Volume per atom and band gap of crystals that contain gallium

For 7 crystals that contain gallium, the following table gives the volume per atom and band gap as calculated with rVV10 in VASP. Keep in mind that the mean atomic mass column is taken from the formula, not from the calculations.

```
crystal            mean atomic mass (u)  volume per atom (Å³)  band gap (eV)
CrGa2S4 (P-3m1)                   45.67                  20.8            0.0
AlGaIn2S4 (I-42m)                 56.82                  23.9            0.1
LuGaIn2O6 (P-6m2)                 57.03                  13.4            1.2
GaInP2 (P-4m2)                    61.62                  23.8            0.5
GaAlAs2 (P-4m2)                   61.64                  24.1            0.6
Ga2IN (P-6m2)                     70.09                  22.7            0.0
Ga2Sn2Te5 (P-3m1)                112.76                  31.0            0.0
```

For these crystals, the mean atomic mass and the band gap appear to vary independently of each other. Compare AlGaIn2S4 with LuGaIn2O6: the mean atomic mass is almost equal, 56.82 u against 57.03 u, while the band gap is 0.1 eV against 1.2 eV. The 3 crystals that contain indium have a mean band gap of 0.6 eV. The others average 0.1 eV.